Elastic constant C33 and Young's modulus for crystals of three elements

Below are the elastic constant C33 and Young's modulus of 11 crystals of three elements. These were computed, not measured. We used GFN1-xTB as run in tblite.

| crystal | structure | C33 (GPa) | Young's modulus (GPa) |
|---|---|---|---|
| Al4As3P | P-4m2 | 95 | 78.8 |
| ZnPb3Se4 | R-3m | 107 | 50.3 |
| ZrTi4N5 | R-3m | 392 | 307.7 |
| Al2AsP | I-42d | 97 | 87.2 |
| AlB5P6 | P-6m2 | 19 | 62.0 |
| Si5Ge3Sn2 | R3m | 137 | 81.5 |
| Al5As2P3 | R3m | 131 | 86.8 |
| NbMoS4 | R3m | 92 | 52.6 |
| HfTi6C7 | R-3m | 424 | 350.5 |
| Si4Ge5Pb | I-4m2 | 101 | 80.8 |
| Ga2In3P5 | I-4m2 | 101 | 81.5 |

The highest elastic constant C33 belonged to HfTi6C7. It came to 424 GPa. The lowest belonged to AlB5P6, at 19 GPa. A higher elastic constant C33 generally went with a higher Young's modulus. This was a tendency, not a strict rule. An exception appeared with ZnPb3Se4. Its elastic constant C33 of 107 GPa exceeded the 95 GPa of Al4As3P. Its Young's modulus of 50.3 GPa was nonetheless lower than that of Al4As3P, which was 78.8 GPa. Si5Ge3Sn2 and Al2AsP also broke the trend. The elastic constant C33 of Si5Ge3Sn2 was 137 GPa, and that of Al2AsP was 97 GPa. So Si5Ge3Sn2 had the higher elastic constant C33. Even so, its Young's modulus of 81.5 GPa was lower than the 87.2 GPa of Al2AsP. The 5 crystals that contain phosphorus had a mean elastic constant C33 of 89 GPa. The others averaged 209 GPa.